Below are 12 crystals of the WC type with their transverse speed of sound, Fermi velocity, shear modulus and Poisson's ratio. All values were calculated with PBEsol using VASP.

```
crystal,transverse speed of sound (km/s),mean Fermi velocity (×10⁵ m/s),shear modulus (GPa),Poisson's ratio
AuPt,1.7,7.21,56.7,0.3838
CdPt,1.8,6.79,51.6,0.3600
MgPt,1.9,8.05,42.8,0.3565
YTe,2.5,2.73,38.4,0.2567
GaP,2.5,10.62,30.4,0.3407
MoGe,3.3,4.14,97.8,0.2863
RuMo,3.4,5.08,130.2,0.3127
TaP,3.4,3.65,133.4,0.2443
NbC,3.7,3.74,105.7,0.3362
VSe,3.7,3.07,100.3,0.2294
TiN,5.6,2.76,168.4,0.2452
CrC,6.3,3.78,264.5,0.2124
```

Values of Fermi velocity range from 2.73 ×10⁵ m/s for YTe to 10.62 ×10⁵ m/s for GaP. As a tendency, a higher Fermi velocity goes with a higher Poisson's ratio. For CrC and YTe the order is different: CrC has the higher Fermi velocity (3.78 ×10⁵ m/s versus 2.73 ×10⁵ m/s), while its Poisson's ratio (0.2124) is lower than that of YTe (0.2567).